Results for germanium-doped crystals that contain oxygen: change in volume per atom and distance to the site's neighbours

The following table contains calculated change in volume per atom and distance to the site's neighbours for 15 germanium-doped crystals that contain oxygen. The calculations were done with r2SCAN in the unnamed code.

| crystal | crystal structure | defect | change in volume (%) | mean distance to neighbours (Å) |
|---|---|---|---|---|
| ZrSiO4 | I4_1/amd | Ge-doped, cell of 36 atoms | 1.30 | 1.7266 |
| Y2Si2O7 | P2_1/m | Ge-doped, cell of 44 atoms | 0.87 | 1.7439 |
| Ag3SeNO3 | R3c | Ge-doped, cell of 32 atoms | -2.90 | 1.7842 |
| InGaZnO4 | R3m | Ge-doped, cell of 28 atoms | 1.19 | 1.8722 |
| TiO2 | P4_2/mnm | Ge-doped, cell of 48 atoms | 3.46 | 1.8841 |
| SrSiO3 | cubic perovskite | Ge-doped, cell of 40 atoms | 1.50 | 1.8956 |
| Mg2SiSnO6 | R3 | Ge-doped, cell of 70 atoms | 0.79 | 1.9073 |
| Fe2O3 | R-3c | Ge-doped, cell of 40 atoms | 17.25 | 1.9230 |
| Sr2SnO4 | Cmce | Ge-doped, cell of 28 atoms | -3.28 | 1.9238 |
| PbO2 | Pa-3 | Ge-doped, cell of 48 atoms | -2.47 | 1.9424 |
| In2O3 | R-3c | Ge-doped, cell of 40 atoms | -0.92 | 1.9670 |
| YGaO3 | Pnma | Ge-doped, cell of 40 atoms | 1.29 | 2.0188 |
| NbInO4 | P2/c | Ge-doped, cell of 24 atoms | -2.74 | 2.0248 |
| PbTiO3 | P4mm | Ge-doped, cell of 30 atoms | 8.10 | 2.4366 |
| Ca3SnO | Pm-3m | Ge-doped, cell of 40 atoms | -0.86 | 3.3666 |

- Of the crystals in the table, Ge-doped Ca3SnO has the largest distance to the site's neighbours (3.3666 Å) and Ge-doped ZrSiO4 the smallest (1.7266 Å).
- In this table I see no clear relation between the distance to the site's neighbours and the change in volume per atom.
- Ge-doped Mg2SiSnO6 and Ge-doped Fe2O3 have nearly the same distance to the site's neighbours (1.9073 Å and 1.9230 Å), but clearly different changes in volume per atom (0.79 % and 17.25 %).